**Calculated electron affinity, minimum direct gap and ionisation energy for sheets that contain sulfur**

The table below lists electron affinity, minimum direct gap and ionisation energy for 9 sheets that contain sulfur. All values were calculated with vdW-DF-cx in SIESTA.

<table>
<tr><th>crystal</th><th>form</th><th>electron affinity (eV)</th><th>minimum direct gap (eV)</th><th>ionisation energy (eV)</th></tr>
<tr><td>HfSnS4</td><td>single layer</td><td>6.33</td><td>0.90</td><td>6.476</td></tr>
<tr><td>ZrSn2S6</td><td>single layer</td><td>5.84</td><td>1.29</td><td>6.655</td></tr>
<tr><td>HfS2</td><td>4 layers</td><td>5.35</td><td>1.82</td><td>6.353</td></tr>
<tr><td>ZrHf2S6</td><td>single layer</td><td>5.35</td><td>1.15</td><td>6.410</td></tr>
<tr><td>PtSnS4</td><td>single layer</td><td>4.98</td><td>1.70</td><td>6.158</td></tr>
<tr><td>Sc2Ge2S5</td><td>single layer</td><td>4.92</td><td>1.07</td><td>5.994</td></tr>
<tr><td>MoS2</td><td>turned 180°, S over Mo</td><td>4.23</td><td>1.75</td><td>5.452</td></tr>
<tr><td>WMoS4</td><td>single layer</td><td>4.04</td><td>1.83</td><td>5.870</td></tr>
<tr><td>Ge2SeS</td><td>3 layers</td><td>3.67</td><td>1.11</td><td>4.784</td></tr>
</table>

The electron affinity of HfSnS4 is the largest here, 6.33 eV. The electron affinity of Ge2SeS is the smallest, 3.67 eV. Crystals with a higher ionisation energy mostly have a larger electron affinity as well. It is a tendency, not a strict rule. Compare ZrSn2S6 with HfSnS4. ZrSn2S6 has the higher ionisation energy of the two, 6.655 eV against 6.476 eV. Its electron affinity is still smaller, 5.84 eV against 6.33 eV. The mean electron affinity is 5.72 eV for the 3 crystals that contain tin. It is 4.59 eV for all others.